Gallium-doped crystals: substitution energy, maximum gap near the Fermi level and distance to the site's neighbours

The substitution energy, maximum gap near the Fermi level and distance to the site's neighbours shown here for 14 gallium-doped crystals were not measured but calculated, with r2SCAN as implemented in VASP.

```
crystal   crystal structure                      defect  substitution energy (eV)  max. gap near the Fermi level (eV)  mean distance to neighbours (Å)
WSnO4                 P2_13  Ga-doped, cell of 24 atoms                       0.9                                1.61                             1.93
Cr2CdO4              spinel  Ga-doped, cell of 28 atoms                       0.1                                1.67                             1.93
InAlN2                 P3m1  Ga-doped, cell of 36 atoms                      -1.5                                0.99                             1.95
SrTiO3     cubic perovskite  Ga-doped, cell of 35 atoms                       6.1                                2.63                             1.98
Al2SiO5                Pnnm  Ga-doped, cell of 32 atoms                       3.3                                5.40                             2.00
Mg2AlIN2              I-4m2  Ga-doped, cell of 30 atoms                       2.7                                2.41                             2.00
HfTiO4             P2_12_12  Ga-doped, cell of 24 atoms                       6.3                                3.05                             2.01
ZrO2                 P2_1/c  Ga-doped, cell of 24 atoms                       8.1                                3.58                             2.15
Si3Sn                   R3m  Ga-doped, cell of 28 atoms                      -0.2                                0.21                             2.39
SiGe3                 P-6m2  Ga-doped, cell of 32 atoms                       0.1                                0.30                             2.42
MgSnAsP          I2_12_12_1  Ga-doped, cell of 32 atoms                       0.4                                1.43                             2.43
Al3As2P               I-4m2  Ga-doped, cell of 30 atoms                       0.4                                1.78                             2.45
AlIn2Sb3              I-4m2  Ga-doped, cell of 30 atoms                       0.1                                0.48                             2.70
MgPbTeSe                R3m  Ga-doped, cell of 28 atoms                       1.0                                0.60                             3.13
```

A tendency was apparent for the maximum gap near the Fermi level to be larger in crystals whose substitution energy was higher. This did not hold for Ga-doped MgPbTeSe and Ga-doped Cr2CdO4. The substitution energy of Ga-doped MgPbTeSe, 1.0 eV, exceeded that of Ga-doped Cr2CdO4, 0.1 eV, but the maximum gap near the Fermi level of Ga-doped MgPbTeSe was smaller, at 0.60 eV against 1.67 eV.

Ga-doped SiGe3 and Ga-doped InAlN2 also departed from the tendency: the substitution energy of Ga-doped SiGe3 was higher (0.1 eV compared with -1.5 eV), but its maximum gap near the Fermi level (0.30 eV) was smaller than the maximum gap near the Fermi level of Ga-doped InAlN2 (0.99 eV). Of the crystals in the table, Ga-doped ZrO2 had the highest substitution energy, at 8.1 eV, and Ga-doped InAlN2 the lowest, at -1.5 eV. Defect energies were computed for the neutral state, taking the pure elements as the reference for atoms added or removed.